In the following table, 8 films that contain phosphorus are compared by their ionisation energy, band gap, mean nearest-neighbour distance and surface energy, each value calculated with PBEsol in the unnamed plane-wave code.

\begin{tabular}{lrrrrrr}
\hline
crystal & crystal structure & film & ionisation energy (eV) & band gap (eV) & mean nearest-neighbour distance (Å) & surface energy (J/m²) \\
\hline
InHgPSe(11-20) & R3m & 12.6 Å & 5.295 & 0.674 & 2.5180 & 0.418 \\
Ag3PSe4(100) & Pmn2\_1 & 11.8 Å & 5.104 & 0.762 & 2.3562 & 0.284 \\
CaCuP(11-20) & P6\_3/mmc & 8.0 Å & 3.679 & 0.767 & 2.4311 & 1.238 \\
AlGa3PN3(010) & Cm & 5.0 Å & 5.412 & 1.346 & 1.9299 & 1.153 \\
Ga5As3P2(11-20) & R3m & 3.9 Å & 5.360 & 1.609 & 2.3433 & 0.598 \\
AlGa3P2N2(010) & Cm & 7.0 Å & 5.468 & 1.648 & 1.9926 & 0.905 \\
AlP(10-10) & wurtzite & 13.4 Å & 5.705 & 1.653 & 2.3329 & 0.877 \\
Al4GaAsP4(11-20) & R3m & 3.9 Å & 5.882 & 2.028 & 2.3051 & 0.750 \\
\hline
\end{tabular}

On the whole, a higher ionisation energy goes with a larger band gap in this table. For InHgPSe(11-20) and CaCuP(11-20) the tendency does not hold. With 5.295 eV, the ionisation energy of InHgPSe(11-20) is higher than the 3.679 eV of CaCuP(11-20), yet its band gap, 0.674 eV, is smaller than 0.767 eV. Close in ionisation energy (5.295 eV and 5.360 eV), the crystals InHgPSe(11-20) and Ga5As3P2(11-20) are far apart in band gap, at 0.674 eV and 1.609 eV.